**Crystals of three elements compared by density, formation energy and volume per atom**

The table below lists the density, formation energy and volume per atom of 11 crystals of three elements. All values were calculated with MACE-MPA-0 in MACE.

| crystal | density (g/cm³) | formation energy (eV/atom) | volume per atom (Å³) |
|---|---|---|---|
| Mg4ZnS5 (C2/m) | 3.06 | −1.24 | 17.503 |
| Pt3Sb2Se2 (I2_13) | 10.73 | −0.32 | 21.805 |
| HfTi3O8 (I4/mmm) | 6.37 | −3.10 | 9.779 |
| Al2AsN (P3m1) | 3.71 | −0.68 | 16.000 |
| Mo3P2C (R32) | 7.82 | −0.28 | 12.809 |
| Cs2TeSe2 (Cmc2_1) | 4.33 | −0.87 | 42.298 |
| Al3P2N (C222) | 2.61 | −0.76 | 16.641 |
| Ta3Si5Ge (C2) | 9.48 | −0.43 | 14.708 |
| AlGa2N3 (I-4m2) | 5.09 | −0.83 | 11.329 |
| AuSn2Pb2 (Ccc2) | 10.00 | −0.05 | 28.187 |
| Al2Fe3Mo3 (R-3m) | 7.86 | −0.08 | 13.449 |

Of all the crystals in the table, AuSn2Pb2 has the highest formation energy, −0.05 eV/atom, and HfTi3O8 has the lowest, −3.10 eV/atom. As a general tendency, the density is higher where the formation energy is higher. The trend is not followed by Al3P2N and HfTi3O8. The formation energy of Al3P2N is higher (−0.76 eV/atom, against −3.10 eV/atom for HfTi3O8), while the density of Al3P2N, at 2.61 g/cm³, is lower than the 6.37 g/cm³ of HfTi3O8.